# Crystals of space group R-3m that contain nitrogen: minimum direct gaps

Given below are minimum direct gaps of 7 crystals of space group R-3m that contain nitrogen, as calculated with LDA using ABINIT 10.8.3. A separate PBEsol relaxation preceded these calculations. The mean atomic mass column is fixed by composition and is not a result of the calculations.

| crystal | minimum direct gap (eV) | mean atomic mass (u) |
|---|---|---|
| Si5GeN8 | 2.35 | 23 |
| NaTaN2 | 1.86 | 58 |
| YIn3N4 | 0.85 | 61 |
| Zr3Si3N8 | 1.45 | 34 |
| Zr3Ge3N8 | 1.42 | 43 |
| NaN3 | 4.31 | 16 |
| Zr3Sn3N8 | 1.70 | 53 |

A larger minimum direct gap mostly goes with a lower mean atomic mass here. The trend is not followed by NaTaN2 and Zr3Si3N8. The minimum direct gap of NaTaN2 is larger (1.86 eV, against 1.45 eV for Zr3Si3N8), while the mean atomic mass of NaTaN2, at 58 u, is higher than the 34 u of Zr3Si3N8. Down one group of the periodic table, the minimum direct gap shows no steady trend: Zr3Si3N8 1.45 eV, Zr3Ge3N8 1.42 eV, Zr3Sn3N8 1.70 eV.